Runs with PBEsol in Quantum ESPRESSO give the maximum atomic spin moment and formation energy of 20 crystals of four elements shown below. Unlike the other values, the mean atomic mass follows directly from the formula.

\begin{tabular}{lrrrr}
\hline
crystal & structure & mean atomic mass (u) & max. spin moment of an atom (μB) & formation energy (eV/atom) \\
\hline
Zr2TiTaO8 & C2/m & 45 & 0.498 & -3.18 \\
MgCo3Ni3Sn6 & Cmm2 & 84 & 0.537 & -0.17 \\
CdCuSn2O6 & R3 & 51 & 0.633 & -1.30 \\
Sr2HfCrO6 & P4/mmm & 50 & 1.551 & -2.93 \\
HfCrCN & R3m & 64 & 1.926 & -0.83 \\
Mn3In2Ru3C2 & Pmmm & 72 & 2.283 & -0.01 \\
CrCuSn2O6 & R3 & 45 & 2.386 & -1.45 \\
CoSnBi2O6 & R3 & 69 & 2.418 & -1.20 \\
Li3TaCo2O6 & C2/m & 35 & 2.426 & -1.85 \\
KMnCu3S4 & P-43m & 46 & 2.439 & -0.45 \\
FeCuRh4S8 & F-43m & 56 & 2.618 & -0.53 \\
Cs2MnTlH6 & Fm-3m & 53 & 2.626 & -0.05 \\
MnFeNi3Ir3 & P-4m2 & 108 & 2.638 & -0.08 \\
LaFe2BiO6 & R32 & 56 & 2.643 & -1.86 \\
Fe3Ni5Pt3Ir & Pmmm & 103 & 3.034 & -0.08 \\
AlFePtRh & Pmmm & 95 & 3.062 & -0.54 \\
MnFeNi5Pt & Pmm2 & 75 & 3.252 & -0.14 \\
La2FeCoO6 & P-1 & 49 & 3.404 & -2.46 \\
FeRuBi2O6 & R3 & 67 & 3.437 & -1.11 \\
Mn2MoGeO7 & Cm & 35 & 3.850 & -1.72 \\
\hline
\end{tabular}

Sorted by maximum atomic spin moment, the crystals show no clear pattern in mean atomic mass. At the top in maximum atomic spin moment stands Mn2MoGeO7 with 3.850 μB, at the bottom Zr2TiTaO8 with 0.498 μB. Averaged over the 4 crystals that contain tin, the maximum atomic spin moment is 1.494 μB. The others average 2.605 μB.